Table of density and volume per atom for crystals of space group P4/mmm

The following table holds the density and volume per atom of 11 crystals of space group P4/mmm. The values come from calculations in GPAW with LDA. The calculations do not determine the mean atomic mass, which the formula gives.

| crystal | mean atomic mass (u) | density (g/cm³) | volume per atom (Å³) |
|---|---|---|---|
| LiMg | 16 | 1.367 | 19.0 |
| CoNi3Si8 | 38 | 5.056 | 12.6 |
| NaTaS2O | 57 | 5.302 | 17.8 |
| Ag2ClF | 68 | 6.813 | 16.5 |
| CoNi3Ge8 | 68 | 7.741 | 14.6 |
| ZnAlRh2 | 75 | 9.654 | 12.8 |
| TaWSi4 | 80 | 9.676 | 13.6 |
| CoRh | 81 | 11.634 | 11.5 |
| NiCu9Pt2 | 85 | 12.198 | 11.6 |
| CoNi3Sn8 | 99 | 8.671 | 18.9 |
| BaSrTe2 | 120 | 5.259 | 37.9 |

- Crystals with a larger volume per atom tend to have a lower density.
- Compared with CoNi3Si8, CoNi3Sn8 has a larger volume per atom (18.9 Å³ against 12.6 Å³) but a density that is higher (8.671 g/cm³ against 5.056 g/cm³). This pair runs against the tendency.
- CoNi3Sn8 has the larger volume per atom, yet it is denser than CoNi3Si8. Its atoms are heavier on average, 99 u against 38 u. Since density is mean atomic mass divided by volume per atom, this accounts for the difference.
- For CoNi3Si8 and ZnAlRh2, the volume per atom nearly coincides (12.6 Å³, 12.8 Å³), while the density separates them (5.056 g/cm³, 9.654 g/cm³).
- Replacing one element by the next one down its group gives the series CoNi3Si8 12.6 Å³, CoNi3Ge8 14.6 Å³, CoNi3Sn8 18.9 Å³. The volume per atom increases at each step.